For 8 crystals that contain platinum the calculated minimum direct gap and Young's modulus are given below. The calculations used LDA and were run in SIESTA 5.4.2.

| crystal | minimum direct gap (eV) | Young's modulus (GPa) |
|---|---|---|
| HfPtGe (half-Heusler) | 1.7 | 186 |
| PtSnS4 (C2/m) | 1.1 | 75 |
| PtSnSe2S2 (P2/m) | 0.5 | 70 |
| PtSnS4 (P-3m1) | 1.0 | 86 |
| PtS2 (P6_3mc) | 0.8 | 87 |
| ZrPtGe (half-Heusler) | 1.9 | 175 |
| PtSn2S6 (P-3m1) | 1.3 | 75 |
| HfPtSi (half-Heusler) | 2.1 | 195 |

Of all entries, HfPtSi shows the highest Young's modulus (195 GPa) and PtSnSe2S2 the lowest (70 GPa). In most pairs of crystals, the one with the higher Young's modulus also has the larger minimum direct gap. PtS2 and PtSn2S6 go against this tendency. PtS2 has the higher Young's modulus (87 GPa against 75 GPa), yet its minimum direct gap is smaller (0.8 eV against 1.3 eV). Averaged over the 5 crystals that contain sulfur, the Young's modulus is 79 GPa. For the rest it is 185 GPa.